We ran PBEsol calculations in FLEUR for 11 films with (0001) faces that contain cobalt, and the table shows the resulting maximum atomic spin moment and density of states near the Fermi level. The geometries going into these calculations come from a prior relaxation with PBE.

```
crystal       crystal structure                     film  max. spin moment of an atom (μB)  DOS within 0.2 eV of the Fermi level (states/eV per atom)
Co3Mo(0001)            P6_3/mmc                    8.2 Å                              0.80                                                       1.16
Co5Ag2(0001)                  –  14 Å, Ag at the surface                              1.67                                                       0.77
Al2Co3(0001)                  –  10 Å, Al at the surface                              1.69                                                       0.88
Co3Cu2(0001)                  –  10 Å, Cu at the surface                              1.70                                                       0.85
Co3Ir(0001)            P6_3/mmc                    8.2 Å                              1.75                                                       1.35
Co(0001)               P6_3/mmc                   14.1 Å                              1.76                                                       0.90
Co3Ir2(0001)                  –  10 Å, Ir at the surface                              1.79                                                       1.10
FeCo2(0001)               P-3m1                   18.5 Å                              2.50                                                       1.22
FeCoPt(0001)                  –  12 Å, Pt at the surface                              2.73                                                       0.76
FeCoPd(0001)                  –  12 Å, Pd at the surface                              2.73                                                       0.84
Fe4Co(0001)                R-3m                   12.3 Å                              2.82                                                       0.91
```

Knowing the density of states near the Fermi level of a crystal here tells you little about its maximum atomic spin moment. If you sort by density of states near the Fermi level, Co3Ir(0001) comes out on top with 1.35 states/eV per atom, while FeCoPt(0001) sits at the bottom with 0.76 states/eV per atom.